## Films with (11-20) faces that contain sulfur: band gap, ionisation energy and electron affinity

We calculated band gap, ionisation energy and electron affinity for 11 films with (11-20) faces that contain sulfur with SCAN, using VASP 6.6.1. The table gives the results. The crystal structures were relaxed beforehand with PBEsol.

```
crystal,crystal structure,film,band gap (eV),ionisation energy (eV),electron affinity (eV)
MgCdS2(11-20),P3m1,8.2 Å,2.998,6.7,3.660
CdZnS2(11-20),–,"8 Å, S at the surface",2.619,6.4,3.787
Zn2Cd3Se2S3(11-20),R3m,8.1 Å,2.161,6.2,4.000
Cd5Se2S3(11-20),R3m,8.4 Å,1.932,6.1,4.209
Zn2Cd2TeS3(11-20),–,"8 Å, Te at the surface",2.601,6.1,3.477
CdHgSeS(11-20),R3m,8.5 Å,1.291,5.8,4.553
Hg2SeS(11-20),P3m1,8.5 Å,1.048,5.7,4.681
LaYS3(11-20),P3m1,9.0 Å,2.570,5.1,2.502
Sn2TeS(11-20),R-3m,4.3 Å,1.336,5.0,3.616
Pb2SeS(11-20),P3m1,7.6 Å,1.693,4.8,3.070
SnPbTeS(11-20),R3m,8.6 Å,1.002,4.6,3.646
```

The band gap and the ionisation energy largely follow each other: a larger band gap usually comes with a higher ionisation energy. One exception is Pb2SeS(11-20) compared with Hg2SeS(11-20): its band gap is larger (1.693 eV against 1.048 eV), but its ionisation energy is lower (4.8 eV against 5.7 eV). The band gap is larger for LaYS3(11-20) (2.570 eV) than for Cd5Se2S3(11-20) (1.932 eV), but the ionisation energy is lower for LaYS3(11-20) (5.1 eV) than for Cd5Se2S3(11-20) (6.1 eV), so this pair is another exception. CdZnS2(11-20) and LaYS3(11-20) match closely in band gap, at 2.619 eV and 2.570 eV, while their ionisation energy values, 6.4 eV and 5.1 eV, are clearly apart.